Crystals of four elements: formation energy and net spin moment per atom

The table lists 16 crystals of four elements with their formation energy and net spin moment per atom, calculated with PBE in VASP. The mean atomic mass requires no calculation beyond the formula.

| crystal | mean atomic mass (u) | formation energy (eV/atom) | net moment per atom (μB) |
|---|---|---|---|
| HfNbRu2O8 (C2/m) | 50 | -2.02 | 0.155 |
| Cr4InCuS8 (F-43m) | 46 | -0.67 | 0.856 |
| MnCu2SnTe4 (I-42m) | 101 | -0.14 | 0.580 |
| NaLaRu2O6 (Fm-3m) | 46 | -1.64 | 0.326 |
| Ca3NiCu2Sn3 (Imm2) | 74 | -0.47 | 0.000 |
| La2MnAl2Rh (P2_1/m) | 82 | -0.44 | 0.000 |
| La2Zn3Fe2Pb (Cmcm) | 99 | -0.15 | 0.477 |
| MnFe10Cu4Ge5 (R-3m) | 62 | 0.05 | 0.983 |
| Ba2Fe4AsP3 (Amm2) | 67 | -0.77 | 0.000 |
| Ni6Pd14Bi6Sb (R-3) | 119 | -0.09 | 0.000 |
| KGdCr2O6 (P4/mmm) | 40 | -2.26 | 1.100 |
| TaV2MoO6 (R3) | 47 | -2.12 | 0.310 |
| Hg3Ru9B2C (P-3m1) | 103 | 0.35 | 0.319 |
| V2FeAuO7 (C2) | 42 | -1.70 | 0.455 |
| Nb2VCN2 (I4mm) | 46 | -0.84 | 0.148 |
| GdY2SbC (P4/mmm) | 94 | -0.68 | 1.423 |

The formation energy of Hg3Ru9B2C, 0.35 eV/atom, is the highest formation energy in the table. At the other end stands KGdCr2O6 with -2.26 eV/atom. Where the formation energy is higher, the mean atomic mass is mostly higher too. Against the tendency, the mean atomic mass of MnFe10Cu4Ge5 is lower than that of GdY2SbC (62 u against 94 u), although MnFe10Cu4Ge5 has the higher formation energy (0.05 eV/atom against -0.68 eV/atom). Split by whether they contain oxygen, the crystals give mean formation energies of -1.95 eV/atom (5 crystals) and -0.35 eV/atom (the rest). The formation energy of Cr4InCuS8 (-0.67 eV/atom) is close to that of GdY2SbC (-0.68 eV/atom). Their mean atomic masses, 46 u and 94 u, differ clearly.